### Calculated transverse speed of sound, formation energy and elastic constant C33 for crystals of space group I4/mmm that contain nitrogen

Below are 12 crystals of space group I4/mmm that contain nitrogen with their transverse speed of sound, formation energy and elastic constant C33. All values were calculated in the unnamed plane-wave code at the PBEsol level.

```
crystal   transverse speed of sound (km/s)  formation energy (eV/atom)  C33 (GPa)
Lu3InN4                               3.41                      -1.380      336.2
YSc2InN4                              4.56                      -1.367      339.8
YSc2GaN4                              4.75                      -1.416      385.2
NbMo2N3                               3.94                      -0.557      407.2
YSc2AlN4                              5.44                      -1.656      438.2
Zr3CN2                                4.93                      -1.633      539.0
Zr2HfCN2                              4.45                      -1.649      564.8
Nb2MoCN2                              4.25                      -0.745      586.3
Ti3C2N                                6.32                      -1.288      590.1
Hf4TiN5                               3.76                      -1.870      593.9
ZrHf3N4                               3.64                      -1.892      617.4
YSc2BN4                               4.59                      -1.073      669.8
```

Sorting by transverse speed of sound does not put the formation energy in any recognisable order. Split by whether they contain hafnium: 3 crystals do, with a mean transverse speed of sound of 3.95 km/s, and the rest average 4.69 km/s.

These calculations do not show whether all of these crystals can be made. Some exist only on paper.